The table lists the mean nearest-neighbour distance and surface energy of 18 films that contain titanium, calculated with PET-MAD-S 1.6 in UPET 0.3.1.

```
crystal          crystal structure    film  mean nearest-neighbour distance (Å)  surface energy (J/m²)
TiTaSi2Ge2(110)               F222   4.2 Å                                2.487                   1.33
ZrTiSi3Ge(100)                  C2   8.7 Å                                2.519                   1.47
ZrTi2N3(110)                I4/mmm   4.4 Å                                2.098                   1.51
Ti2VC2N(110)                  I4mm   6.3 Å                                2.051                   1.59
Ti3CN2(010)                   Cmmm  12.7 Å                                2.075                   1.64
HfTiSi4(001)                  C2/m  19.2 Å                                2.498                   1.67
HfTi2CN2(010)                 Imm2   6.5 Å                                2.115                   1.68
TiSi2(001)                    Fddd  12.7 Å                                2.500                   1.94
HfTi2(100)                    C2/m   7.3 Å                                2.826                   1.95
TiNbSi2(100)                  Immm   5.4 Å                                2.588                   1.96
TiVSi4(110)                   F222   4.0 Å                                2.444                   2.00
TiTaRu2(110)                P4/mmm   4.3 Å                                2.540                   2.39
TiNbAlC(11-20)               P-3m1   7.7 Å                                2.242                   2.64
Zr2TiN3(10-10)               P-3m1   8.2 Å                                2.100                   2.70
Zr2Ti2NbN5(100)               C2/m  18.2 Å                                2.112                   2.77
Ti2N(11-20)                   R-3m   4.5 Å                                1.974                   2.98
TiTaCN(11-20)                  R3m   4.6 Å                                2.105                   3.51
TiTa3C3(11-20)                 R3m   6.1 Å                                2.057                   3.71
```

The highest surface energy in the table is that of TiTa3C3(11-20), 3.71 J/m², and the lowest is that of TiTaSi2Ge2(110), 1.33 J/m². The values show no clear connection between mean nearest-neighbour distance and surface energy. Of the crystals in the table, 4 contain tantalum. Their mean surface energy is 2.73 J/m², while that of the others is 2.04 J/m².